Distance to the site's neighbours and maximum gap near the Fermi level calculated for point defects in crystals that contain indium

Calculated values of the distance to the site's neighbours and maximum gap near the Fermi level are reported for 8 point defects in crystals that contain indium. All calculations were performed with the unnamed code at the r2SCANh level.

| crystal | crystal structure | defect | mean distance to neighbours (Å) | max. gap near the Fermi level (eV) |
|---|---|---|---|---|
| GaInTe2 | I4/mcm | 25% S | 2.29 | 0.403 |
| InN | wurtzite | Na-doped, cell of 48 atoms | 2.35 | 0.423 |
| InAs | zinc blende | 3.7% B | 2.20 | 0.595 |
| ZnIn2SnAs4 | I-42m | P-doped, cell of 32 atoms | 2.52 | 0.719 |
| In3AgP2Se2 | P-4m2 | Tl-doped, cell of 32 atoms | 2.60 | 0.894 |
| InCuSe2 | I-42d | Sc-doped, cell of 32 atoms | 2.58 | 0.957 |
| CrIn2TeO8 | Cmmm | N-doped, cell of 24 atoms | 1.65 | 1.651 |
| MgInAg2F7 | Imma | Tl-doped, cell of 44 atoms | 2.16 | 2.539 |

Within this table, the maximum gap near the Fermi level shows no systematic dependence on the distance to the site's neighbours. With 2.539 eV, the maximum gap near the Fermi level of Tl-doped MgInAg2F7 is the largest in the set. The smallest maximum gap near the Fermi level, 0.403 eV, is calculated for GaInTe2 with 25% S.